**Crystals with the Heusler structure: lattice parameter a and longitudinal speed of sound**

This table lists the lattice parameter a and longitudinal speed of sound of 9 crystals with the Heusler structure. The values were calculated with PET-OMat-S in UPET 0.3.1.

| crystal | a (Å) | longitudinal speed of sound (km/s) |
|---|---|---|
| Mn2FeCo | 5.646 | 5.767 |
| Al2CoIr | 5.890 | 5.668 |
| AlRu2Mo | 6.109 | 5.936 |
| TaFeRu2 | 6.175 | 5.267 |
| TiV2W | 6.196 | 4.821 |
| CuRh2Sn | 6.212 | 4.921 |
| InNi2Sn | 6.319 | 3.976 |
| LuMnRh2 | 6.388 | 4.368 |
| Li2GdIn | 6.918 | 3.783 |

The table spans values of the lattice parameter a from 5.646 Å to 6.918 Å. The top value is found for Li2GdIn. The bottom value is found for Mn2FeCo. When the lattice parameter a is larger, the longitudinal speed of sound is usually lower. One exception can be seen when AlRu2Mo is compared with Mn2FeCo. AlRu2Mo has the larger lattice parameter a, 6.109 Å against 5.646 Å. But its longitudinal speed of sound is higher, 5.936 km/s against 5.767 km/s.